Each of the 9 crystals of space group P2_1 in the table has been treated with SevenNet-l3i5 in SevenNet, and the mean nearest-neighbour distance and shear modulus given there are the results of these calculations.

```
crystal    mean nearest-neighbour distance (Å)  shear modulus (GPa)
MnReGe2                                 2.4675                 57.0
Si3Ge3Sn2                               2.4661                 26.2
Ir2SiGe                                 2.3915                 30.2
Ni4Si3Ge                                2.3719                 27.5
CoRuSi2                                 2.3454                 68.9
Mn2SiGe                                 2.3438                 64.7
YAlInN3                                 2.0164                 51.4
YScAlN3                                 1.9982                 48.7
WMoO6                                   1.8294                 48.6
```

Within this set, MnReGe2 shows the largest mean nearest-neighbour distance and WMoO6 the smallest. In this set, knowing the mean nearest-neighbour distance of a crystal says little about its shear modulus. Despite an almost equal mean nearest-neighbour distance, 2.4675 Å for MnReGe2 and 2.4661 Å for Si3Ge3Sn2, the two crystals show a distinctly different shear modulus: 57.0 GPa and 26.2 GPa, respectively.